Below are the lattice parameter a and density of 15 crystals of space group R3m that contain sulfur. All values were calculated with PBE+D3 in SIESTA. These calculations did not show whether all of these crystals can be made, and some exist only on paper.

```
crystal,a (Å),density (g/cm³)
Mg2SeS,4.118,2.7
GaS,3.627,3.8
ZnS,3.829,4.1
GaInS2,3.768,4.2
ZnIn2S4,3.918,4.3
InS,3.933,4.5
MgHgS2,4.128,4.9
Cd2SeS,4.239,5.2
Sb2TeSeS,4.143,5.7
CdHgSeS,4.280,6.4
CdHgTeS,4.416,6.4
ZnHg4S5,4.099,6.9
Hg6PbS7,4.235,7.0
Hg2SeS,4.273,7.7
Hg5TeSeS3,4.299,7.7
```

Crystals with a higher density mostly had a larger lattice parameter a as well. A counterexample was ZnHg4S5 compared with Cd2SeS. Its density of 6.9 g/cm³ exceeded the 5.2 g/cm³ of Cd2SeS, but its lattice parameter a of 4.099 Å was smaller than the 4.239 Å of Cd2SeS. Another pair that did not follow the tendency was GaInS2 and Mg2SeS. GaInS2 had the higher density (4.2 g/cm³ versus 2.7 g/cm³), but its lattice parameter a was smaller, at 3.768 Å against 4.118 Å. The mean density was 6.7 g/cm³ for the 7 crystals that contain mercury, against 4.3 g/cm³ for the rest.